Here 18 crystals that contain antimony appear with their formation energy, mean nearest-neighbour distance and density, each computed with PET-OMAD-S using UPET 0.3.1.

```
crystal,structure,formation energy (eV/atom),mean nearest-neighbour distance (Å),density (g/cm³)
In2Au3Sb,C2/m,-0.0392,2.832,12.5
CuAu3Sn2Sb2,P2,-0.0974,2.726,10.8
LiZr4CuSb6,I-42m,-0.5598,2.857,7.4
Y5Sb3,P6_3/mcm,-1.0371,3.049,6.3
Zn4SbBr2N,I-4m2,-0.0175,2.356,6.1
GaBSb2,P3m1,0.2783,2.376,5.9
GaIn6Sb7,R3m,-0.0733,2.783,5.7
GaB2SbAs2,P3m1,0.1526,2.195,5.6
Ga5Sb4As,Cm,-0.1520,2.572,5.5
In6Sb3As2P,P31m,-0.1033,2.650,5.5
In6SbAs4P,R3,-0.1654,2.617,5.5
SrSnSb,R3,-0.4766,3.025,5.3
Al3Ga2Sb2As3,Cm,-0.2431,2.496,4.5
Ca2InSb,Amm2,-0.7249,3.092,4.5
Al5In2Sb2As5,R3m,-0.2525,2.532,4.5
Al2SbAs,Cm,-0.2529,2.516,4.0
InB2SbN2,Cm,0.1166,1.624,3.8
K5NaSb2,P3m1,-0.3936,3.381,2.4
```

The table shows a tendency for the formation energy to decrease as the mean nearest-neighbour distance increases. In2Au3Sb and Al2SbAs go against this tendency: In2Au3Sb has the larger mean nearest-neighbour distance (2.832 Å against 2.516 Å), yet its formation energy is higher (-0.0392 eV/atom against -0.2529 eV/atom). The mean nearest-neighbour distance ranges from 1.624 Å for InB2SbN2 to 3.381 Å for K5NaSb2. The mean nearest-neighbour distance barely separates Y5Sb3 (3.049 Å) from SrSnSb (3.025 Å), while the formation energy does: -1.0371 eV/atom against -0.4766 eV/atom.